# Calculated volume per atom, formation energy and density of crystals of space group R3m

I have now computed volume per atom, formation energy and density for 15 crystals of space group R3m with LDA, running SIESTA, and the results are collected in the following table. Unlike the other columns, the mean atomic mass needs no calculation beyond the formula.

```
crystal      mean atomic mass (u)  volume per atom (Å³)  formation energy (eV/atom)  density (g/cm³)
ZnInAsTe                     95.7                27.853                       -0.24            5.704
PbBiSbSe4                   122.0                27.361                       -0.37            7.402
InSnBiTe4                   136.1                31.184                       -0.26            7.249
Si3Ge2Sn2C3                  50.3                16.123                        0.35            5.180
TiRuCN                       43.7                 9.686                       -0.74            7.498
Cd4SnTe4Se                  115.8                25.727                       -0.28            7.473
In5As3P2                     86.1                26.725                       -0.21            5.348
AlIn4As5                     86.1                26.734                       -0.27            5.347
Hf2Si3C5                     50.1                12.122                        0.38            6.867
AlGaIn3Sb5                  105.0                31.756                       -0.10            5.490
InSbSe3                      94.7                25.385                       -0.42            6.194
Zr2Hf2N3                     83.1                12.978                       -2.07           10.628
SiPbTeC                      93.7                25.877                        0.68            6.014
HfSi6Ge3C4                   43.8                14.175                        0.08            5.129
GeSnBi2Te5                  138.6                31.726                       -0.18            7.254
```

Broadly, a crystal with a larger volume per atom also has a higher mean atomic mass in these results. The trend does not hold for AlIn4As5 and Cd4SnTe4Se. Although the volume per atom of AlIn4As5 is larger (26.734 Å³ compared with 25.727 Å³), its mean atomic mass of 86.1 u is lower than the 115.8 u of Cd4SnTe4Se.

I also found In5As3P2 and InSbSe3 to go against the trend. The volume per atom of In5As3P2 is larger, at 26.725 Å³ compared with 25.385 Å³ for InSbSe3, but its mean atomic mass is lower, at 86.1 u against 94.7 u. I find the largest volume per atom for AlGaIn3Sb5, at 31.756 Å³, and the smallest volume per atom for TiRuCN, at 9.686 Å³. The mean volume per atom differs between the two groups, at 13.092 Å³ for the 3 crystals that contain hafnium and 25.511 Å³ for all others.